**Films that contain niobium: work function and mean nearest-neighbour distance**

For 15 films that contain niobium, the work function and mean nearest-neighbour distance were obtained from PBE calculations carried out with VASP, and the results are collected in the following table.

```
crystal          crystal structure                     film  work function (eV)  mean nearest-neighbour distance (Å)
NbMo2(0001)              CdI2 type                    5.6 Å                3.79                               2.5474
NbNiSi(110)           half-Heusler                    8.0 Å                4.63                               2.3954
TiNb3Mn2(0001)                   –  11 Å, Ti at the surface                3.16                               2.6359
NbW4(0001)                    R-3m                    4.6 Å                3.92                               2.5064
NbWO4(100)                    Cmmm                   14.1 Å                4.71                               1.9803
Ta3Nb2W5(100)                    –   8 Å, Nb at the surface                3.90                               2.6949
NbW(010)                      Cmmm                   11.4 Å                4.59                               2.7599
Ta5Nb2B7(110)                    –  11 Å, Nb at the surface                4.05                               2.2578
NbC(001)                         –   9 Å, Nb at the surface                3.57                               2.1431
Zr2NbN3(10-10)                   –   8 Å, Nb at the surface                3.55                               2.2125
Nb5W2Mo3(100)                    –    8 Å, W at the surface                3.84                               2.6821
TiNbO4(100)                   Cmmm                   13.4 Å                4.76                               1.9201
TiNbAl6(010)                  C2/m                    3.8 Å                4.20                               2.6652
TiTa2NbSi4(100)                  –   7 Å, Nb at the surface                4.09                               2.5818
TaNb2(001)                    Fmmm                    7.0 Å                4.60                               2.8100
```

At the upper end of the range of work functions stands TiNbO4(100) with 4.76 eV, and at the lower end TiNb3Mn2(0001) with 3.16 eV. Within this set, the mean nearest-neighbour distance does not follow the work function in any recognizable way.